**Results for point defects in crystals that contain yttrium: density of states near the Fermi level and defect formation energy**

For 10 point defects in crystals that contain yttrium I calculated the density of states near the Fermi level and defect formation energy with PBE, using Quantum ESPRESSO 7.5. The results are in the table.

| crystal | crystal structure | defect | DOS within 0.4 eV of the Fermi level (states/eV per atom) | defect formation energy (eV) |
|---|---|---|---|---|
| Cs3Y3N2 | P-62m | Cs vacancy, cell of 23 atoms | 0.90 | -0.3 |
| YCu4Au | F-43m | Au-on-Cu antisite, cell of 24 atoms | 0.49 | -0.3 |
| YAlSi | Cmcm | Si vacancy, cell of 35 atoms | 0.34 | 1.4 |
| YCo3B2 | P6/mmm | Y vacancy, cell of 35 atoms | 0.70 | 3.6 |
| YNbSi4 | Amm2 | Si-on-Nb antisite, cell of 30 atoms | 0.31 | 3.4 |
| YNi2Ge2 | I4/mmm | Y vacancy, cell of 24 atoms | 0.70 | 4.1 |
| Ba2YTi3O8 | P4/mmm | O vacancy (site 3 of 3), cell of 27 atoms | 0.34 | 5.3 |
| LiYAlSi2 | Imm2 | Li vacancy, cell of 34 atoms | 0.48 | 1.6 |
| YB2 | P6/mmm | B vacancy, cell of 23 atoms | 0.33 | 1.2 |
| YPbPSe | P4/mmm | Y interstitial, cell of 33 atoms | 0.24 | 1.9 |

Across these crystals, knowing the density of states near the Fermi level told little about the defect formation energy. The lowest density of states near the Fermi level belonged to the Y interstitial in YPbPSe (0.24 states/eV per atom) and the highest density of states near the Fermi level to the Cs vacancy in Cs3Y3N2 (0.90 states/eV per atom).